The surface energy and mean nearest-neighbour distance of films with (010) faces that contain oxygen

Below are calculated surface energy and mean nearest-neighbour distance for 10 films with (010) faces that contain oxygen. The calculations used MACE-MPA-0 and ran in MACE.

| crystal | crystal structure | film | surface energy (J/m²) | mean nearest-neighbour distance (Å) |
|---|---|---|---|---|
| LaLuO3(010) | P2_1/m | 3.8 Å | 1.0 | 2.1560 |
| Mg3Zn2O5(010) | Immm | 8.5 Å | 0.7 | 2.1265 |
| Mg4ZnO5(010) | Immm | 4.2 Å | 0.7 | 2.1237 |
| SnO2(010) | Pbca | 14.5 Å | 1.2 | 2.0421 |
| MgSnO2(010) | P2_1/m | 7.0 Å | 0.6 | 2.0357 |
| HfO2(010) | P2_1/c | 7.7 Å | 2.4 | 2.0217 |
| ZrGeO4(010) | Cmmm | 10.0 Å | 1.0 | 1.9632 |
| HfTiO4(010) | P2_1/m | 7.3 Å | 0.5 | 1.8864 |
| TiVO4(010) | Cmmm | 6.6 Å | 0.3 | 1.8593 |
| NiWO4(010) | P2/c | 5.6 Å | 1.0 | 1.8411 |

HfO2(010) has the highest surface energy in the table, at 2.4 J/m². TiVO4(010) has the lowest, at 0.3 J/m². The mean nearest-neighbour distance and the surface energy vary here without a clear connection.